Below are 8 crystals of space group P-6m2 with their Poisson's ratio, density and shear modulus. All values come from rev-vdW-DF2 calculations run in CP2K 2026.2.

```
crystal  Poisson's ratio  density (g/cm³)  shear modulus (GPa)
WSeS               0.213              8.4                39.24
WMoSe4             0.219              7.9                33.13
TaMoSe4            0.257              7.6                27.50
WMoS4              0.221              6.3                41.67
BaLiBi             0.214              5.7                19.22
AlInTe2            0.257              4.8                13.25
SiSnC2             0.352              4.0                22.92
GeSiC2             0.279              3.4                42.84
```

The density and the Poisson's ratio tend to move in opposite directions: where the density is higher, the Poisson's ratio is usually lower. An exception appears with TaMoSe4, whose density of 7.6 g/cm³ exceeds that of BaLiBi (5.7 g/cm³). Its Poisson's ratio, 0.257, is nevertheless higher than that of BaLiBi, 0.214. The 3 crystals that contain selenium have a mean density of 8.0 g/cm³, the others one of 4.8 g/cm³. WSeS has the highest density, at 8.4 g/cm³. GeSiC2 has the lowest, at 3.4 g/cm³.